## Table of ionisation energy, surface energy and electron affinity for films that contain titanium

The values below were calculated, not measured. They cover ionisation energy, surface energy and electron affinity for 8 films that contain titanium and were obtained with PBE in GPAW 26.7.0.

\begin{tabular}{lrrrrr}
\hline
crystal & crystal structure & film & ionisation energy (eV) & surface energy (J/m²) & electron affinity (eV) \\
\hline
TiO2(001) & P2\_1/c & 5.0 Å & 7.43 & 0.5 & 4.6 \\
TiNiO3(0001) & R-3 & 4.6 Å & 2.25 & 1.7 & 2.2 \\
TiSiC2(10-10) & P6\_3mc & 11.1 Å & 3.21 & 1.7 & 3.0 \\
ZrTiO4(100) & I-4m2 & 5.9 Å & 6.63 & 0.7 & 4.0 \\
HfTiO4(100) & Pmn2\_1 & 5.9 Å & 7.55 & 0.3 & 3.4 \\
Ti2O3(100) & Pnma & 3.9 Å & 4.50 & 0.9 & 4.0 \\
Sr2HfTiO6(100) & I4/m & 11.3 Å & 6.10 & 1.0 & 3.1 \\
Ti3Pt3SiGe2(11-20) & P3m1 & 8.4 Å & 4.23 & 1.9 & 4.2 \\
\hline
\end{tabular}

Of the crystals listed, Ti3Pt3SiGe2(11-20) had the highest surface energy, 1.9 J/m², and HfTiO4(100) the lowest surface energy, 0.3 J/m². On the whole, a higher ionisation energy went with a lower surface energy in this table. Ti3Pt3SiGe2(11-20) and TiNiO3(0001) did not fit the tendency. Ti3Pt3SiGe2(11-20) had the higher ionisation energy, 4.23 eV against 2.25 eV, and still the higher surface energy, 1.9 J/m² against 1.7 J/m².